## Table of densities of states near the Fermi level for crystals of two elements

For 8 crystals of two elements, the densities of states near the Fermi level were calculated with PBEsol+D3(BJ) in VASP. The results are listed in the table below. Before these calculations, the structures had been relaxed with a different method, PBEsol. The mean atomic mass is not a calculated result. It follows directly from the chemical formula.

| crystal | structure | DOS within 0.2 eV of the Fermi level (states/eV per atom) | mean atomic mass (u) |
|---|---|---|---|
| Ge2Sn | P-3m1 | 0.06 | 87.99 |
| GeSn | P3m1 | 0.13 | 95.67 |
| In3Ag2 | C2/m | 0.35 | 112.04 |
| AlCd | R-3m | 0.35 | 69.70 |
| In3Cu2 | C2/m | 0.36 | 94.31 |
| In3Au2 | C2/m | 0.39 | 147.68 |
| LaIn3 | Cu3Au type | 0.57 | 120.84 |
| LaAg2 | Imma | 0.81 | 118.22 |

Crystals with a higher mean atomic mass tend to have a higher density of states near the Fermi level. In3Au2 and LaAg2 run against this tendency. Although the mean atomic mass of In3Au2 is higher, 147.68 u as against 118.22 u, its density of states near the Fermi level (0.39 states/eV per atom) is lower than that of LaAg2 (0.81 states/eV per atom).